## Computed volume per atom and minimum direct gap across crystals that contain hafnium

For 7 crystals that contain hafnium, we calculated the volume per atom and minimum direct gap with rev-vdW-DF2 as implemented in Quantum ESPRESSO.

```
crystal	structure	volume per atom (Å³)	minimum direct gap (eV)
ZrHf3Se8	C2/m	25.18	0.5
Hf2TiS6	C2/m	21.09	0.4
HfSeS	R3m	23.57	1.0
Hf2PtSn2S10	P3m1	21.80	1.3
HfCl4	P2/c	27.03	3.9
HfPtS4	P2/m	20.38	0.9
HfSe2	R-3m	25.81	1.4
```

The minimum direct gap mostly increases with the volume per atom, so a larger volume per atom usually means a larger minimum direct gap. ZrHf3Se8 and Hf2PtSn2S10 run against this tendency. ZrHf3Se8 has the larger volume per atom of the two (25.18 Å³ against 21.80 Å³), yet its minimum direct gap is smaller (0.5 eV against 1.3 eV). The 4 crystals that contain sulfur have a mean volume per atom of 21.71 Å³, compared with 26.01 Å³ for the others.